Computed data for crystals that contain copper: density and mean nearest-neighbour distance

The table lists the calculated density and mean nearest-neighbour distance of 8 crystals that contain copper, obtained with r2SCAN in VASP 6.6.1. Mean atomic masses are obtained from the formulas alone and are not results of the calculations.

<table>
<tr><th>crystal</th><th>structure</th><th>density (g/cm³)</th><th>mean nearest-neighbour distance (Å)</th><th>mean atomic mass (u)</th></tr>
<tr><td>CdCuAgI4</td><td>I-4</td><td>5.254</td><td>2.68</td><td>113.06</td></tr>
<tr><td>CoCuAuSn</td><td>Pmmm</td><td>12.265</td><td>2.67</td><td>109.54</td></tr>
<tr><td>AlCoCuW</td><td>P4mm</td><td>10.933</td><td>2.46</td><td>83.33</td></tr>
<tr><td>Ga2CuAgSe4</td><td>P1</td><td>5.524</td><td>2.41</td><td>78.34</td></tr>
<tr><td>Al5Cu2Ru3</td><td>P2/m</td><td>7.147</td><td>2.55</td><td>56.52</td></tr>
<tr><td>Cu2ZnSnS4</td><td>Ama2</td><td>4.564</td><td>2.30</td><td>54.93</td></tr>
<tr><td>Ti3AlCu2</td><td>Pmmn</td><td>5.538</td><td>2.60</td><td>49.61</td></tr>
<tr><td>MnCuO2</td><td>P-1</td><td>5.446</td><td>1.85</td><td>37.62</td></tr>
</table>

CdCuAgI4 has the largest mean nearest-neighbour distance in the table (2.68 Å), and MnCuO2 has the smallest mean nearest-neighbour distance (1.85 Å). The crystals with a larger mean nearest-neighbour distance mostly also have a higher mean atomic mass. Compared with Ga2CuAgSe4, Ti3AlCu2 has the larger mean nearest-neighbour distance (2.60 Å against 2.41 Å), yet its mean atomic mass is lower, at 49.61 u against 78.34 u.